### Calculated minimum direct gaps of crystals of space group I-42m that contain sulfur

This table covers 6 crystals of space group I-42m that contain sulfur. The columns give minimum direct gaps, calculated with evGW0@PBEsol in VASP. Before these calculations, the structures had been relaxed with r2SCAN. The mean atomic mass comes from the formula, not from the calculations.

| crystal | mean atomic mass (u) | minimum direct gap (eV) |
|---|---|---|
| MgCd3S4 | 61 | 2.759 |
| BeCd3S4 | 59 | 2.753 |
| Be2AlCuS4 | 30 | 3.585 |
| Be2GaCuS4 | 35 | 3.539 |
| ZnCd3S4 | 66 | 2.286 |
| Be2InCuS4 | 41 | 2.767 |

The minimum direct gap is largest for Be2AlCuS4 (3.585 eV) and smallest for ZnCd3S4 (2.286 eV). Crystals with a higher mean atomic mass mostly have a smaller minimum direct gap. MgCd3S4 does not follow this. Its mean atomic mass is higher than that of BeCd3S4, 61 u against 59 u. Yet its minimum direct gap is larger: 2.759 eV against 2.753 eV. Series with one element moving down a group: Be2AlCuS4 3.585 eV, Be2GaCuS4 3.539 eV, Be2InCuS4 2.767 eV. The minimum direct gap falls at each step. The crystals that contain cadmium number 3. Their minimum direct gap is 2.599 eV on average, against 3.297 eV for the others.